### Crystals that contain platinum: effective electron mass and minimum direct gap

The table lists the effective electron mass and minimum direct gap of 8 crystals that contain platinum, calculated with TPSS in VASP. No calculation is needed for the mean atomic mass, which follows from the formula.

```
crystal          mean atomic mass (u)  electron mass (mₑ)  minimum direct gap (eV)
K2PtCl6 (Fm-3m)                    54                0.84                     2.07
K2PtH6 (Fm-3m)                     31                0.61                     4.54
K2PtBr6 (Fm-3m)                    84                0.56                     1.39
K2PtI6 (Fm-3m)                    115                0.37                     0.59
Cs2PtC2 (P-3m1)                    97                0.34                     1.32
Rb2PtC2 (P-3m1)                    78                0.30                     1.17
K2PtC2 (P-3m1)                     59                0.27                     1.02
Na2PtC2 (P-3m1)                    53                0.14                     0.39
```

The largest minimum direct gap in the table belongs to K2PtH6, at 4.54 eV, and the smallest to Na2PtC2, at 0.39 eV. The effective electron mass and the minimum direct gap tend to rise together: a larger effective electron mass usually goes with a larger minimum direct gap. The tendency does not hold for K2PtI6 and Rb2PtC2. Although the effective electron mass of K2PtI6, 0.37 mₑ, is larger than that of Rb2PtC2, 0.30 mₑ, its minimum direct gap of 0.59 eV is smaller than the 1.17 eV of Rb2PtC2. In K2PtCl6 2.07 eV, K2PtBr6 1.39 eV, K2PtI6 0.59 eV, only one element changes, down its group, and the minimum direct gap drops with every step.